I calculated the minimum direct gap, electronic permittivity, lattice parameter a and shear modulus of 6 crystals of space group P3_121 with PBEsol, using VASP, and the table lists the results.

\begin{tabular}{lrrrr}
\hline
crystal & minimum direct gap (eV) & electronic relative permittivity & a (Å) & shear modulus (GPa) \\
\hline
B2S3 & 2.0 & 6.662 & 5.42 & 23.59 \\
S & 2.3 & 5.606 & 4.44 & 6.80 \\
TiO2 & 3.5 & 3.664 & 5.71 & 13.14 \\
InPO4 & 3.2 & 2.977 & 4.98 & 10.25 \\
SiO2 & 6.0 & 2.481 & 4.96 & 39.79 \\
BeF2 & 8.5 & 1.832 & 4.74 & 21.41 \\
\hline
\end{tabular}

- A larger minimum direct gap mostly goes with a lower electronic permittivity in this table.
- The tendency does not hold for TiO2 and InPO4: with 3.5 eV the minimum direct gap of TiO2 is larger than the 3.2 eV of InPO4, while the electronic permittivity of TiO2, 3.664, is higher than that of InPO4, 2.977.
- The electronic permittivity ranges from 1.832 for BeF2 to 6.662 for B2S3.
- I compared the 3 crystals that contain oxygen with the remainder. Their mean electronic permittivity is 3.041, that of the others 4.700.